Crystals that contain tantalum: computed formation energy and mean nearest-neighbour distance

I calculated the formation energy and mean nearest-neighbour distance of 11 crystals that contain tantalum with LDA in VASP 6.6.1. The results are in the table. The mean atomic masses are taken from the formulas and were not calculated.

| crystal | structure | formation energy (eV/atom) | mean nearest-neighbour distance (Å) | mean atomic mass (u) |
|---|---|---|---|---|
| TiTaAl4 | P2/m | -0.359 | 2.6852 | 56.1 |
| SrCaTa2O6 | Imm2 | -3.265 | 2.0949 | 58.6 |
| Ba2TaRuO6 | P4/mmm | -2.838 | 2.1376 | 65.3 |
| Ta4Al11Ni | C222 | -0.309 | 2.6267 | 67.5 |
| TaNb2N3 | Immm | -1.389 | 2.1631 | 68.1 |
| TaNbW2S8 | Cmmm | -0.848 | 2.3654 | 74.8 |
| TaSN | P2_1/c | -1.171 | 2.1933 | 75.7 |
| Ta3AlCo8 | P3m1 | -0.336 | 2.4180 | 86.8 |
| TaGaCd2As4 | Pmm2 | 0.039 | 2.4676 | 96.9 |
| TaInRu2 | Heusler | -0.321 | 2.7124 | 124.5 |
| TaAlAgIr | F-43m | -0.291 | 2.7142 | 127.0 |

In most cases, the crystal with the higher formation energy also has the larger mean nearest-neighbour distance. An exception is TaGaCd2As4: its formation energy is higher than that of TaInRu2 (0.039 eV/atom against -0.321 eV/atom), yet its mean nearest-neighbour distance is smaller (2.4676 Å against 2.7124 Å). TaAlAgIr has the largest mean nearest-neighbour distance in the table (2.7142 Å). The smallest mean nearest-neighbour distance belongs to SrCaTa2O6 (2.0949 Å).